# Maximum shift of a host atom and maximum gap near the Fermi level across point defects in crystals that contain boron

What follows are the calculated maximum shift of a host atom and maximum gap near the Fermi level of 7 point defects in crystals that contain boron. The method was GFN1-xTB, and the program was tblite 0.8.0.

<table>
<tr><th>crystal</th><th>crystal structure</th><th>defect</th><th>max. shift of a host atom (Å)</th><th>max. gap near the Fermi level (eV)</th></tr>
<tr><td>B5As2P3</td><td>R3m</td><td>B interstitial, cell of 41 atoms</td><td>0.939</td><td>0.28</td></tr>
<tr><td>B2PN</td><td>R3m</td><td>B interstitial, cell of 29 atoms</td><td>0.780</td><td>0.64</td></tr>
<tr><td>B3P2N</td><td>Imm2</td><td>P-on-B antisite (next to 2 N), cell of 30 atoms</td><td>0.426</td><td>1.87</td></tr>
<tr><td>B6P5N</td><td>Cm</td><td>B vacancy (site 2 of 4), cell of 35 atoms</td><td>0.309</td><td>1.58</td></tr>
<tr><td>BAs</td><td>zinc blende</td><td>B-on-As antisite, cell of 32 atoms</td><td>0.248</td><td>1.16</td></tr>
<tr><td>BN</td><td>wurtzite</td><td>Li interstitial, +1.5% biaxial strain in the (0001) plane, cell of 37 atoms</td><td>0.194</td><td>6.81</td></tr>
<tr><td>BP</td><td>zinc blende</td><td>Li interstitial, cell of 55 atoms</td><td>0.068</td><td>2.05</td></tr>
</table>

The maximum shift of a host atom and the maximum gap near the Fermi level mostly pull in opposite directions. A larger maximum shift of a host atom usually comes with a smaller maximum gap near the Fermi level. Compare the P-on-B antisite in B3P2N with the B-on-As antisite in BAs. The maximum shift of a host atom is 0.426 Å for the P-on-B antisite in B3P2N and 0.248 Å for the B-on-As antisite in BAs. The maximum gap near the Fermi level is 1.87 eV for the P-on-B antisite in B3P2N and 1.16 eV for the B-on-As antisite in BAs. So the P-on-B antisite in B3P2N has the larger maximum shift of a host atom but the larger maximum gap near the Fermi level. The B interstitial in B5As2P3 has the largest maximum shift of a host atom in the table. The smallest belongs to the Li interstitial in BP.